**Bulk moduli for a set of crystals of two elements**

The table below lists the bulk moduli of 8 crystals of two elements, calculated with r2SCAN+D4 in the unnamed code. Unlike the other columns, the mean atomic mass is not obtained from the calculations but from the composition.

| crystal | structure | bulk modulus (GPa) | mean atomic mass (u) |
|---|---|---|---|
| CoSi2 | fluorite | 202 | 38 |
| ZrB2 | AlB2 type | 246 | 38 |
| NiAs | NiAs type | 152 | 67 |
| ZnTe | zinc blende | 52 | 96 |
| SiS2 | Ibam | 11 | 31 |
| PtAs2 | pyrite | 157 | 115 |
| LaBr3 | P6_3/m | 30 | 95 |
| Li2S | antifluorite | 43 | 15 |

Comparing the mean atomic mass with the bulk modulus across the table reveals no clear pattern. The bulk modulus ranges from 11 GPa for SiS2 to 246 GPa for ZrB2.